### Computed density of states near the Fermi level and mean nearest-neighbour distance for films with (110) faces

The table lists the calculated density of states near the Fermi level and mean nearest-neighbour distance of 17 films with (110) faces, obtained with PBE in the unnamed plane-wave code.

```
crystal,crystal structure,film,DOS within 0.2 eV of the Fermi level (states/eV per atom),mean nearest-neighbour distance (Å)
In(110),–,"15 Å, In at the surface",0.4,3.29
LaAs(110),rock salt,11.0 Å,0.3,3.02
Y2ZnPt(110),P4/mmm,12.6 Å,0.7,2.96
HfPtBi(110),I4mm,7.2 Å,0.7,2.82
Ti2AlPt(110),–,"8 Å, Pt at the surface",1.1,2.69
Mo(110),bcc,15.6 Å,0.8,2.69
Li2PtSb(110),F-43m,13.5 Å,0.3,2.66
Ti2SiGe(110),P2/m,4.5 Å,0.7,2.66
Si2GeSn(110),P4/mmm,10.9 Å,0.4,2.64
HfSi2(110),Cmcm,10.7 Å,0.4,2.53
ZrSi2(110),Fddd,4.4 Å,0.4,2.50
Al5CoNi4(110),P4/m,13.7 Å,0.6,2.46
MnFeNi(110),I4mm,3.5 Å,1.1,2.42
Fe4Ni(110),I4/m,4.5 Å,1.3,2.41
Sc2CN(110),P4/mmm,9.2 Å,0.5,2.25
TiNb4N5(110),I4/mmm,6.6 Å,0.6,2.11
ZrTi3VN5(110),I4mm,6.5 Å,0.4,2.05
```

The data show no clear connection between the mean nearest-neighbour distance and the density of states near the Fermi level. Among these crystals, In(110) has the largest mean nearest-neighbour distance, at 3.29 Å, and ZrTi3VN5(110) the smallest mean nearest-neighbour distance, at 2.05 Å.